This table holds 15 films with (0001) faces. For each one it gives the ionisation energy and minimum direct gap, as calculated with HSE06@PBE in GPAW. Before these calculations, all structures had been relaxed with LDA.

\begin{tabular}{lrrrr}
\hline
crystal & crystal structure & film & ionisation energy (eV) & minimum direct gap (eV) \\
\hline
LuAl3O6(0001) & – & 9 Å, Lu at the surface & 3.34 & 2.1 \\
SiSn(0001) & R-3m & 6.9 Å, H-capped & 4.97 & 1.4 \\
Si15Sb2N18(0001) & – & 7 Å, Sb at the surface & 5.72 & 2.4 \\
Si15As2N18(0001) & – & 7 Å, As at the surface & 5.85 & 2.1 \\
Si3N4(0001) & – & 7 Å, N at the surface & 6.61 & 3.3 \\
Si15P2N18(0001) & – & 7 Å, P at the surface & 6.71 & 3.1 \\
MgSnO3(0001) & R-3 & 18.6 Å & 7.28 & 4.8 \\
GaInO3(0001) & R-3 & 14.0 Å & 7.34 & 3.5 \\
In2S3(0001) & R-3c & 11.6 Å & 7.37 & 1.7 \\
CdSnO3(0001) & – & 15 Å, Cd at the surface & 7.52 & 3.1 \\
In2O3(0001) & R-3c & 7.2 Å & 7.73 & 3.2 \\
LiNbO3(0001) & – & 9 Å, Li at the surface & 7.86 & 6.0 \\
Al2O3(0001) & R-3c & 6.5 Å & 8.05 & 6.7 \\
ZnCd2Sn3O9(0001) & – & 15 Å, Zn at the surface & 8.22 & 3.2 \\
GeO2(0001) & P3\_121 & 11.2 Å & 9.65 & 5.1 \\
\hline
\end{tabular}

In most cases, a crystal with a higher ionisation energy also has a larger minimum direct gap. This is a tendency, not a law. Compare In2S3(0001) and Si3N4(0001): ionisation energy 7.37 eV and 6.61 eV, minimum direct gap 1.7 eV and 3.3 eV. Here the crystal with the higher ionisation energy has the smaller minimum direct gap, against the trend. In2O3(0001) and MgSnO3(0001) also break the trend. The ionisation energy of In2O3(0001) is higher, at 7.73 eV against 7.28 eV. But the minimum direct gap of In2O3(0001) is smaller, at 3.2 eV against 4.8 eV.